Listed here are 16 crystals of the WC type with their lattice parameter c and volume per atom, all calculated at the PBEsol level using the unnamed code.

```json
[
  {"crystal": "LuTe", "c (Å)": 3.937, "volume per atom (Å³)": 26.58},
  {"crystal": "InN", "c (Å)": 2.910, "volume per atom (Å³)": 13.02},
  {"crystal": "CdPd", "c (Å)": 4.399, "volume per atom (Å³)": 16.73},
  {"crystal": "TaP", "c (Å)": 3.316, "volume per atom (Å³)": 15.47},
  {"crystal": "CoRh", "c (Å)": 4.141, "volume per atom (Å³)": 12.30},
  {"crystal": "AlCu", "c (Å)": 4.033, "volume per atom (Å³)": 13.22},
  {"crystal": "GaP", "c (Å)": 3.115, "volume per atom (Å³)": 17.05},
  {"crystal": "AlP", "c (Å)": 3.042, "volume per atom (Å³)": 16.43},
  {"crystal": "RhW", "c (Å)": 4.406, "volume per atom (Å³)": 14.53},
  {"crystal": "AlRh", "c (Å)": 3.830, "volume per atom (Å³)": 13.84},
  {"crystal": "InP", "c (Å)": 3.417, "volume per atom (Å³)": 21.02},
  {"crystal": "MgTi", "c (Å)": 5.191, "volume per atom (Å³)": 18.55},
  {"crystal": "HfTe", "c (Å)": 3.850, "volume per atom (Å³)": 22.68},
  {"crystal": "VN", "c (Å)": 2.621, "volume per atom (Å³)": 8.34},
  {"crystal": "TiCo", "c (Å)": 3.770, "volume per atom (Å³)": 12.99},
  {"crystal": "AuPt", "c (Å)": 4.770, "volume per atom (Å³)": 16.00}
]
```

LuTe has the largest volume per atom in the table (26.58 Å³), and VN the smallest volume per atom (8.34 Å³). The values give no clear sign that lattice parameter c and volume per atom are connected in this set. AlRh and HfTe are close in lattice parameter c, 3.830 Å against 3.850 Å, but not in volume per atom, 13.84 Å³ against 22.68 Å³.